Using GPAW at the PBEsol level, we calculated the band gap, mean nearest-neighbour distance, surface energy and ionisation energy of 10 films with (100) faces. The table summarizes the results.

```
crystal	crystal structure	film	band gap (eV)	mean nearest-neighbour distance (Å)	surface energy (J/m²)	ionisation energy (eV)
Pb5TeSe4(100)	C2/m	18.9 Å	0.4	2.94	0.44	4.476
AlInBAs3(100)	Imm2	3.8 Å	0.6	2.26	0.55	4.495
CsCuO(100)	Cmcm	5.9 Å	0.8	2.16	0.18	1.978
AlInP2(100)	P-4m2	18.0 Å	1.0	2.42	0.82	5.336
ZrS2(100)	Pca2_1	12.8 Å	1.1	2.46	1.07	4.158
Pb2SeS(100)	Pmn2_1	4.3 Å	1.6	2.75	0.25	4.845
CsTlP2S6(100)	Imm2	14.2 Å	1.7	2.29	0.09	5.684
MgGeO3(100)	C2/m	5.3 Å	1.9	1.87	0.89	6.522
ZrGeO4(100)	I-4m2	7.6 Å	2.8	1.88	0.91	6.669
ScTaO4(100)	I-4m2	3.9 Å	4.1	1.93	0.74	7.357
```

With 4.1 eV, ScTaO4(100) shows the largest band gap. Pb5TeSe4(100) shows the smallest, with 0.4 eV. A higher ionisation energy mostly goes with a larger band gap.

Pb5TeSe4(100) departs from this trend: its ionisation energy of 4.476 eV exceeds the 1.978 eV of CsCuO(100), yet its band gap of 0.4 eV is smaller than the 0.8 eV of CsCuO(100). The comparison of AlInBAs3(100) with ZrS2(100) shows the same kind of deviation, as AlInBAs3(100) has a higher ionisation energy, 4.495 eV compared with 4.158 eV, and nevertheless a smaller band gap, 0.6 eV compared with 1.1 eV. Averaged over the 4 crystals that contain oxygen, the band gap is 2.4 eV. The remaining crystals average 1.1 eV.